Films with (100) faces and their computed minimum direct gap and ionisation energy

The table lists minimum direct gap and ionisation energy for 6 films with (100) faces. All values were calculated with vdW-DF-C09 in SIESTA. Structure relaxation was done separately, with PBE.

| crystal | crystal structure | film | minimum direct gap (eV) | ionisation energy (eV) |
|---|---|---|---|---|
| CdSn2O3(100) | C2/m | 4.6 Å | 0.991 | 4.343 |
| Ge3Sn2(100) | C2/m | 6.2 Å, H-capped | 1.165 | 4.792 |
| Cs2S3(100) | Cmc2_1 | 7.8 Å | 1.776 | 3.779 |
| Al3AsP2(100) | I-4m2 | 3.9 Å | 2.238 | 5.740 |
| Sr2ZrTiO6(100) | I4/m | 5.7 Å | 3.546 | 5.227 |
| ZrHfO4(100) | I-4m2 | 8.0 Å | 4.160 | 6.663 |

Sorting by the minimum direct gap roughly sorts the crystals by the ionisation energy as well, in the same direction. One exception involves Cs2S3(100) and CdSn2O3(100). Of the two, Cs2S3(100) has the larger minimum direct gap, 1.776 eV to 0.991 eV. Its ionisation energy, at 3.779 eV, is lower than the 4.343 eV of CdSn2O3(100). Of all entries, ZrHfO4(100) has the highest ionisation energy (6.663 eV). Cs2S3(100) has the lowest (3.779 eV).